The table holds 18 point defects in crystals that contain gallium. It lists their defect formation energy and maximum gap near the Fermi level. Quantum ESPRESSO was used to compute these with PBEsol.

```
crystal     crystal structure                                                                                             defect  defect formation energy (eV)  max. gap near the Fermi level (eV)
AlGaAsP                  P3m1                                                                 P-on-As antisite, cell of 36 atoms                        -0.299                               1.043
Ga2AsP                    R3m                                                   P-on-As antisite (site 1 of 2), cell of 32 atoms                        -0.198                               0.982
AlGa2In2P5                R3m                                                  In-on-Ga antisite (site 1 of 2), cell of 30 atoms                         0.308                               0.959
GaInCu2Te4                I-4                                                                  In interstitial, cell of 33 atoms                         1.583                               0.317
GaIn2P3                 I-4m2  Ga-on-P antisite (next to 2 Ga and 2 In), −1% biaxial strain in the (001) plane, cell of 30 atoms                         2.180                               0.392
GaIn5P6                  P3m1                                                                  In interstitial, cell of 37 atoms                         2.563                               0.206
GaAs                 wurtzite                                                                       Ga vacancy, cell of 35 atoms                         2.960                               0.380
GaAlP2                    R3m                                                                  Ga interstitial, cell of 29 atoms                         3.324                               0.532
Ga2InAsP2                  Cm                                                                       In vacancy, cell of 35 atoms                         3.837                               0.793
ScGa2InO6                  R3                                                                Ga-on-Sc antisite, cell of 40 atoms                         4.124                               2.523
Sc5GaN6                  Amm2                                                                  Ga interstitial, cell of 25 atoms                         4.131                               0.207
Zn2AlGa3O8               R-3m                                                O vacancy (next to 3 Ga and 1 Zn), cell of 27 atoms                         4.907                               1.457
ScZnGaO4                  R3m                                                                       Zn vacancy, cell of 27 atoms                         5.991                               2.553
GaAlN2                   P3m1                                                                  Ga interstitial, cell of 33 atoms                         9.117                               1.134
Ga2O3                    R-3c                                                                       Ga vacancy, cell of 39 atoms                         9.352                               2.596
Al2GaN3                    Cm                                                         Al vacancy (site 4 of 4), cell of 35 atoms                         9.465                               2.411
AlGaO3                    R-3                                                                       Al vacancy, cell of 39 atoms                        12.269                               3.735
ScAl2GaO6                  Cm                                                         Al vacancy (site 1 of 2), cell of 29 atoms                        12.606                               3.550
```

The Al vacancy in ScAl2GaO6 has the highest defect formation energy in the table, at 12.606 eV. The P-on-As antisite in AlGaAsP has the lowest, at -0.299 eV. Crystals with a larger maximum gap near the Fermi level mostly have a higher defect formation energy as well. This is a tendency, not a strict rule.

Compare the P-on-As antisite in AlGaAsP with the Ga interstitial in Sc5GaN6. The maximum gap near the Fermi level is larger for the P-on-As antisite in AlGaAsP, at 1.043 eV against 0.207 eV. The defect formation energy of the P-on-As antisite in AlGaAsP, -0.299 eV, is nevertheless lower than that of the Ga interstitial in Sc5GaN6, 4.131 eV. The P-on-As antisite in Ga2AsP and the Ga vacancy in GaAs are also an exception. The P-on-As antisite in Ga2AsP has the larger maximum gap near the Fermi level, with 0.982 eV against 0.380 eV. Yet its defect formation energy is lower, with -0.198 eV against 2.960 eV. Consider the 7 crystals that contain phosphorus. On average their defect formation energy is 1.674 eV. The other crystals average 6.955 eV. The defect energies use the pure elements as the source and sink of atoms. The defects are neutral.